The table lists the bulk modulus, lattice parameter a, basal-plane lattice thermal conductivity at 300 K and basal-plane phonon-limited electron mobility at 300 K of 8 crystals of space group P-3m1 that contain nitrogen, calculated with PBEsol in Quantum ESPRESSO. Mobilities combine HSE06 bands (VASP) with GGA electron–phonon couplings (Quantum ESPRESSO).

| crystal | bulk modulus (GPa) | a (Å) | basal-plane lattice thermal conductivity at 300 K (W/(m K)) | basal-plane phonon-limited electron mobility at 300 K (cm²/(V s)) |
|---|---|---|---|---|
| AlIn2N3 | 201.71 | 3.14 | 7.40 | 1270.74 |
| Sc2AlN3 | 225.74 | 3.08 | 23.45 | 585.43 |
| Al2GaN3 | 253.42 | 2.90 | 22.10 | 485.43 |
| Al2InN3 | 228.81 | 3.00 | 15.11 | 454.57 |
| Sc2GaN3 | 216.89 | 3.12 | 12.65 | 390.22 |
| Zr2SN2 | 170.16 | 3.59 | 18.04 | 245.85 |
| Sc2InN3 | 201.85 | 3.22 | 13.46 | 201.59 |
| Li2ZrN2 | 140.05 | 3.26 | 16.45 | 53.66 |

Across the table, a higher bulk modulus generally occurs with a smaller lattice parameter a. The trend does not hold for Zr2SN2 and Li2ZrN2, among others: Zr2SN2 has the higher bulk modulus of the two (170.16 GPa against 140.05 GPa) but a larger lattice parameter a (3.59 Å against 3.26 Å). A mean bulk modulus of 227.42 GPa holds for the 4 crystals that contain aluminium, compared with 182.24 GPa for the remaining ones. Values of bulk modulus range from 140.05 GPa for Li2ZrN2 to 253.42 GPa for Al2GaN3.